This table holds calculated change in volume per atom and distance to the site's neighbours for 7 point defects in crystals that contain oxygen. The calculations used PET-OMat-S+D3(BJ) and were run in UPET 0.3.1.

```
crystal    crystal structure                      defect  change in volume (%)  mean distance to neighbours (Å)
Na14Mn2O9                P-3  As-doped, cell of 25 atoms                   7.9                            2.771
Al2GaInO6                 Cm   P-doped, cell of 30 atoms                   6.6                            2.308
GeO2                  rutile                    12.5% In                   5.2                            2.092
SnO                   Pmn2_1  Cl-doped, cell of 32 atoms                   4.1                            2.781
Si3GeO8                 Immm  Bi-doped, cell of 48 atoms                   3.2                            2.052
NbInO4                  P2/c   W-doped, cell of 24 atoms                   0.0                            2.013
CsLiTeO4                 I-4  Mo-doped, cell of 28 atoms                  -0.2                            1.774
```

Where the change in volume per atom is larger, the distance to the site's neighbours is mostly larger too. P-doped Al2GaInO6 does not follow this: its change in volume per atom is larger than that of Cl-doped SnO (6.6 % against 4.1 %), yet its distance to the site's neighbours is smaller (2.308 Å against 2.781 Å). The change in volume per atom is largest for As-doped Na14Mn2O9 (7.9 %) and smallest for Mo-doped CsLiTeO4 (-0.2 %).